### Computed Drude plasma energy, density of states near the Fermi level, c-axis phonon-limited resistivity at 300 K and mean nearest-neighbour distance of crystals that contain aluminium

Using PBEsol within the unnamed code, we calculated the Drude plasma energy, density of states near the Fermi level, c-axis phonon-limited resistivity at 300 K and mean nearest-neighbour distance of 9 crystals that contain aluminium. The results are collected in the table.

| crystal | Drude plasma energy (eV) | DOS within 0.2 eV of the Fermi level (states/eV per atom) | c-axis phonon-limited resistivity at 300 K (μΩ cm) | mean nearest-neighbour distance (Å) |
|---|---|---|---|---|
| Nb3AlRu2 (P4/mmm) | 4.357 | 0.78 | 102 | 2.73 |
| AlRu5 (P-6m2) | 5.943 | 0.73 | 35 | 2.61 |
| AlGaRu2 (P4/mmm) | 7.338 | 0.81 | 9 | 2.58 |
| NbAlC2 (P3m1) | 2.597 | 0.19 | 45 | 2.06 |
| Al4Cu (I4/mmm) | 9.280 | 0.35 | 6 | 2.68 |
| AlInP2 (R-3m) | 5.480 | 0.47 | 38 | 2.58 |
| AlCu2Ru (P-3m1) | 5.729 | 0.81 | 26 | 2.58 |
| Ti3AlCu2 (P4/mmm) | 4.410 | 1.01 | 44 | 2.68 |
| Al3PN2 (P3m1) | 3.011 | 0.12 | 56 | 1.97 |

The data indicate an inverse tendency: where the c-axis phonon-limited resistivity at 300 K is higher, the Drude plasma energy is mostly lower. A counterexample is given by Nb3AlRu2 and NbAlC2. With a c-axis phonon-limited resistivity at 300 K of 102 μΩ cm, Nb3AlRu2 exceeds NbAlC2 (45 μΩ cm) in this respect, but its Drude plasma energy, 4.357 eV, is higher than the 2.597 eV found for NbAlC2. Among the crystals considered, Al4Cu has the highest Drude plasma energy (9.280 eV), while NbAlC2 has the lowest (2.597 eV).